The table below gives the band gap and formation energy of 6 crystals of space group P422. I calculated all values with r2SCAN in VASP.

```
crystal,band gap (eV),formation energy (eV/atom)
ZrHfSn2O8,3.6,-2.78
ZrHfGe2O8,4.2,-2.83
TaNbTe8,0.0,-0.32
Th8CdCu3,0.0,-0.07
TaNbS8,0.0,-0.65
ZrHfSi2O8,3.9,-3.36
```

Among these crystals, the formation energy reaches its maximum of -0.07 eV/atom for Th8CdCu3 and its minimum of -3.36 eV/atom for ZrHfSi2O8. As a tendency, the formation energy and the band gap run in opposite directions: the crystals whose formation energy is higher mostly have a band gap that is smaller. The tendency does not hold for ZrHfGe2O8 and ZrHfSi2O8. The formation energy is -2.83 eV/atom for ZrHfGe2O8 and -3.36 eV/atom for ZrHfSi2O8, so it is higher for ZrHfGe2O8, whereas the band gap of ZrHfGe2O8 (4.2 eV) is larger than that of ZrHfSi2O8 (3.9 eV). Taking the 3 crystals that contain oxygen as a group, I obtain a mean formation energy of -2.99 eV/atom, against -0.35 eV/atom for all other entries.